The table lists the calculated substitution energy, change in volume per atom and distance to the site's neighbours of 12 iron-doped crystals. All values were obtained with MACE-MPA-0 in MACE.

| crystal | crystal structure | defect | substitution energy (eV) | change in volume (%) | mean distance to neighbours (Å) |
|---|---|---|---|---|---|
| Co23B6 | Fm-3m | Fe-doped, cell of 29 atoms | -0.38 | 0.184 | 2.37 |
| Al3In3As5P | P3m1 | Fe-doped, cell of 36 atoms | 1.93 | -0.325 | 2.46 |
| Ga2In2SbAs3 | R3m | Fe-doped, cell of 32 atoms | 1.59 | -0.891 | 2.47 |
| ZnNiSb | half-Heusler | Fe-doped, cell of 24 atoms | 0.98 | -0.097 | 2.57 |
| AlCo | R-3m | Fe-doped, cell of 32 atoms | 0.23 | 0.291 | 2.60 |
| LiCuPd2 | Heusler | Fe-doped, cell of 32 atoms | 1.10 | -0.573 | 2.62 |
| BaPtSb | P-6m2 | Fe-doped, cell of 24 atoms | 1.96 | -0.103 | 2.63 |
| CuSn | NiAs type | Fe-doped, cell of 32 atoms | 0.44 | -0.528 | 2.64 |
| Nb | bcc | Fe-doped, cell of 32 atoms | -0.06 | -1.417 | 2.79 |
| InPd | CsCl type | Fe-doped, cell of 32 atoms | 1.22 | -1.050 | 2.80 |
| LuCu5 | F-43m | Fe-doped, cell of 24 atoms | 1.08 | 0.327 | 2.93 |
| Al4CuPt | I422 | Fe-doped, cell of 24 atoms | 0.97 | -0.808 | 2.93 |

When the crystals are compared by substitution energy, no consistent trend in the change in volume per atom is observed. The 3 crystals that contain indium have a mean substitution energy of 1.58 eV, whereas the mean for the remaining crystals is 0.70 eV.

The defects considered carry no charge, and the pure elements were taken as the reservoirs for exchanged atoms.